The table below covers 14 crystals of space group P-6m2. Its columns give the densities of states near the Fermi level. None of these values was measured. They come from revPBE calculations in SIESTA. Before these calculations, the structures had been relaxed with PBE. The mean atomic mass is listed for comparison. It is worked out from the formula alone.

| crystal | DOS within 0.2 eV of the Fermi level (states/eV per atom) | mean atomic mass (u) |
|---|---|---|
| PdPt5 | 1.926 | 180.3 |
| Cd2TeSe | 0.136 | 107.8 |
| Cd3Pb3B2C2 | 0.405 | 100.4 |
| Co2Ru4WMo | 1.120 | 100.2 |
| Zn2TeSe | 0.190 | 84.3 |
| Fe2TeSe | 1.207 | 79.6 |
| ZrHfNi6 | 0.262 | 77.7 |
| HfNbN2 | 0.348 | 74.9 |
| ZrHfN2 | 0.278 | 74.4 |
| Co5Pd | 0.944 | 66.8 |
| HfTiN2 | 0.283 | 63.6 |
| FeCo9 | 0.914 | 58.6 |
| ZrMoN2 | 0.420 | 53.8 |
| Nb3CN2 | 0.409 | 53.1 |

Of all crystals here, PdPt5 has the highest density of states near the Fermi level: 1.926 states/eV per atom. Cd2TeSe has the lowest density of states near the Fermi level: 0.136 states/eV per atom. There is no clear link between the density of states near the Fermi level and the mean atomic mass here.